# Distance to the site's neighbours and change in volume per atom calculated for point defects in crystals that contain zirconium

The table below lists the distance to the site's neighbours and change in volume per atom of 9 point defects in crystals that contain zirconium, all calculated with SevenNet-0 in SevenNet.

```
crystal    crystal structure                      defect  mean distance to neighbours (Å)  change in volume (%)
ZrTiCN                   R3m   O-doped, cell of 28 atoms                            2.332                   0.5
Zr2AlN              P6_3/mmc  Ga-doped, cell of 32 atoms                            3.130                  -0.1
Zr2HfMoB8               Pmmm                    12.5% Ta                            2.512                  -0.9
Zr3Cu4Si2              P-62m  As-doped, cell of 27 atoms                            2.500                   0.4
ZrHf4C5                 R-3m                     8.33% W                            2.257                  -1.3
ZrTi4N5                 R-3m                       20% B                            2.195                   2.5
Zr3HfN4                 C2/m                     6.25% C                            2.293                   0.5
Zr2TiN3               I4/mmm  Hf-doped, cell of 30 atoms                            2.226                  -0.4
ZrWMo2Si4               Pmm2  Ag-doped, cell of 32 atoms                            2.528                   0.9
```

ZrTi4N5 with 20% B gave the largest change in volume per atom of all the crystals listed (2.5 %), and ZrHf4C5 with 8.33% W gave the smallest change in volume per atom (-1.3 %). Within this set, knowing the distance to the site's neighbours of a crystal said little about its change in volume per atom.

With a distance to the site's neighbours of 2.512 Å for Zr2HfMoB8 with 12.5% Ta and 2.528 Å for Ag-doped ZrWMo2Si4, the two crystals were close in distance to the site's neighbours, yet their change in volume per atom came out clearly apart, at -0.9 % and 0.9 %. Splitting the table gave a mean change in volume per atom of -0.6 % for the 3 crystals that contain hafnium and of 0.6 % for the rest.